### Point defects in crystals that contain lead: change in volume per atom and distance to the site's neighbours

This table holds change in volume per atom and distance to the site's neighbours for 11 point defects in crystals that contain lead. The values come from rev-vdW-DF2 calculations run in VASP.

| crystal | crystal structure | defect | change in volume (%) | mean distance to neighbours (Å) |
|---|---|---|---|---|
| PbI2 | P6_3mc | 25% Bi | 1.164 | 3.1862 |
| PbS | P6_3mc | Sb-doped, cell of 36 atoms | 0.188 | 3.0923 |
| SnPbSeS | P3m1 | Cl-doped, cell of 36 atoms | -0.634 | 3.0136 |
| CdPbSeS | P3m1 | Tl-doped, cell of 36 atoms | 0.776 | 2.9642 |
| Sc2Pb2Se5 | P-3m1 | I-doped, cell of 36 atoms | 0.934 | 2.9548 |
| Pb2SeS | P4mm | Sb-doped, cell of 32 atoms | -0.328 | 2.9425 |
| MgPb2O3 | P4mm | 16.7% As | -1.049 | 2.8879 |
| HgPbS2 | R3m | 25% As | 0.540 | 2.7054 |
| ZnPbS2 | R-3m | Bi-doped, −4.5% biaxial strain in the (0001) plane, cell of 32 atoms | -0.746 | 2.5940 |
| MgPb3O4 | P4mm | Tl-doped, cell of 32 atoms | -1.506 | 2.4416 |
| PbO | P4/nmm | Ga-doped, cell of 32 atoms | -1.831 | 2.0194 |

Crystals with a larger change in volume per atom mostly have a larger distance to the site's neighbours as well. The tendency does not hold for I-doped Sc2Pb2Se5 and Sb-doped PbS. The change in volume per atom of I-doped Sc2Pb2Se5 is larger, at 0.934 % against 0.188 %, but its distance to the site's neighbours is smaller: 2.9548 Å against 3.0923 Å. PbI2 with 25% Bi tops the table in change in volume per atom with 1.164 %, while Ga-doped PbO comes last with -1.831 %.